7 films with (0001) faces that contain silver. Columns: surface energy and mean nearest-neighbour distance. Values calculated with EAM, run in LAMMPS.

| crystal | crystal structure | film | surface energy (J/m²) | mean nearest-neighbour distance (Å) |
|---|---|---|---|---|
| Ag2Au7(0001) | P-31m | 14.2 Å | 1.04 | 2.8183 |
| Ag2Au(0001) | CdI2 type | 14.5 Å | 0.78 | 2.8534 |
| Ag(0001) | hcp | 14.5 Å | 0.91 | 2.8737 |
| AlAg(0001) | R-3m | 9.0 Å | 0.81 | 2.8495 |
| Ag3Au2(0001) | R-3m | 11.8 Å | 0.78 | 2.8508 |
| AgAu2(0001) | CdI2 type | 21.1 Å | 1.12 | 2.8443 |
| Ag3Au(0001) | P6_3/mmc | 7.1 Å | 0.94 | 2.8304 |

Crystals with a larger mean nearest-neighbour distance mostly have a lower surface energy. Exception: Ag(0001) has the larger mean nearest-neighbour distance (2.8737 Å vs 2.8508 Å for Ag3Au2(0001)), but its surface energy is higher (0.91 J/m² vs 0.78 J/m²).